Table of maximum atomic spin moment, gap between filled and empty levels and maximum shift of a host atom: point defects in crystals that contain aluminium

Here you will find 13 point defects in crystals that contain aluminium together with their maximum atomic spin moment, gap between filled and empty levels and maximum shift of a host atom. Every value comes from an r2SCAN calculation run in VASP 6.6.1.

```
crystal     crystal structure                                               defect  max. spin moment of an atom (μB)  gap between filled and empty levels (eV)  max. shift of a host atom (Å)
Al2BP3                   P3m1                          B vacancy, cell of 23 atoms                               0.2                                     0.483                          0.775
Al4Bi2O9                 Pbam                         Bi vacancy, cell of 29 atoms                               0.5                                     0.000                          0.584
Al2GaIn3N6                 Cm           In vacancy (site 3 of 3), cell of 23 atoms                               0.6                                     0.443                          0.189
Al2GaBAs4                  Pm           As vacancy (site 4 of 4), cell of 31 atoms                               0.2                                     0.000                          0.648
Al5GaN6                  P3m1           Al vacancy (site 1 of 5), cell of 47 atoms                               0.5                                     0.334                          0.241
AlN               zinc blende                         Al vacancy, cell of 53 atoms                               0.5                                     0.316                          0.204
ScAlN2                    R3m                         Sc vacancy, cell of 27 atoms                               0.6                                     0.938                          0.249
Al6As5P                    Pm    As-on-Al antisite (site 5 of 6), cell of 24 atoms                               0.0                                     0.019                          0.146
Al4Sb2AsP                 R3m  Al vacancy (next to 1 P and 3 Sb), cell of 31 atoms                               0.3                                     0.000                          0.296
Al2O3                     R-3           Al vacancy (site 3 of 3), cell of 39 atoms                               0.6                                     0.354                          0.181
Sc3AlIn2N6               P4mm           In vacancy (site 2 of 2), cell of 47 atoms                               0.3                                     0.000                          0.136
Al2CO                   P-6m2   Al vacancy (next to 3 C and 2 O), cell of 31 atoms                               0.2                                     0.000                          0.187
AlF3                ReO3 type                         Al vacancy, cell of 31 atoms                               0.4                                     0.208                          0.002
```

If you sort by maximum shift of a host atom, the B vacancy in Al2BP3 comes out on top with 0.775 Å, while the Al vacancy in AlF3 sits at the bottom with 0.002 Å. In this table, maximum shift of a host atom and gap between filled and empty levels do not appear to be related in any clear way. For the In vacancy in Al2GaIn3N6 and the Al vacancy in Al2CO the maximum shift of a host atom is almost the same (0.189 Å versus 0.187 Å), yet the gap between filled and empty levels of the In vacancy in Al2GaIn3N6 is 0.443 eV and that of the Al vacancy in Al2CO is 0.000 eV.